# Data set of crystals of three elements with maximum atomic spin moment and volume per atom

In this table, 11 crystals of three elements appear with their maximum atomic spin moment and volume per atom. None of the numbers were measured. All were calculated with RPBE in SIESTA.

```
crystal                    max. spin moment of an atom (μB)  volume per atom (Å³)
MnFePt6 (P4/mmm)                                        3.9                  15.4
TaCrO4 (Cmmm)                                           2.8                  11.2
NbCrO4 (Cmmm)                                           2.7                  11.2
Co4AgRh (P-6)                                           1.8                  13.2
ZrNiF6 (Fm-3m)                                          1.7                  17.1
CaRuO3 (cubic perovskite)                               1.4                  12.4
Ti3VO8 (P-4m2)                                          1.0                  11.8
TiAl2Ag (Heusler)                                       0.8                  16.9
NiAg2O2 (R-3m)                                          0.6                  12.9
CuSeO4 (Cmcm)                                           0.6                  13.2
CoAg2O2 (R-3m)                                          0.2                  12.8
```

Of all entries, MnFePt6 has the largest maximum atomic spin moment (3.9 μB) and CoAg2O2 the smallest (0.2 μB). As far as this table goes, volume per atom does not follow maximum atomic spin moment in any clear way. Averaged over the 4 crystals that contain silver, the maximum atomic spin moment is 0.8 μB, against 2.0 μB for the rest. Volumes from RPBE are usually a little larger than measured ones, which makes the densities slightly too low.